Table entries give the density and mean nearest-neighbour distance for 11 crystals of space group P4/mmm that contain carbon. These values come from PET-OMAD-S calculations carried out in UPET 0.3.1. The mean atomic mass is not a calculated result. It follows directly from the chemical formula.

| crystal | mean atomic mass (u) | density (g/cm³) | mean nearest-neighbour distance (Å) |
|---|---|---|---|
| TiVCN | 31.2 | 5.69 | 2.066 |
| TiNbCN | 41.7 | 6.77 | 2.170 |
| ZrMoC2 | 52.8 | 7.75 | 2.233 |
| Nb2CN | 53.0 | 8.18 | 2.206 |
| ScTaC2 | 62.5 | 9.20 | 2.227 |
| TiTaCN | 63.7 | 10.36 | 2.158 |
| VWC2 | 64.7 | 11.20 | 2.117 |
| TaNbCN | 75.0 | 11.62 | 2.202 |
| Y6InPbC2 | 87.9 | 6.35 | 2.626 |
| Hf3TaC4 | 95.6 | 13.38 | 2.254 |
| Ta2SiC | 100.5 | 12.10 | 2.391 |

The density ranges from 5.69 g/cm³ for TiVCN to 13.38 g/cm³ for Hf3TaC4. A higher mean atomic mass usually goes together with a higher density in this table. The tendency does not hold for Y6InPbC2 and ScTaC2: Y6InPbC2 has the higher mean atomic mass, 87.9 u against 62.5 u, but a lower density, 6.35 g/cm³ against 9.20 g/cm³. Density is the mean atomic mass divided by the volume per atom. The atoms of Y6InPbC2 are heavier than those of ScTaC2. They also take up more room, with 22.99 Å³ against 11.28 Å³. The gain in volume is larger than the gain in mass, so Y6InPbC2 is the less dense of the two. The density increases at every step of the series TiVCN 5.69 g/cm³, TiNbCN 6.77 g/cm³, TiTaCN 10.36 g/cm³. Among the 5 entries that contain tantalum, the mean density is 11.33 g/cm³. Among the other entries, it is 7.66 g/cm³. Whether each of these crystals can actually be made is not shown by such calculations. Some are known only on paper.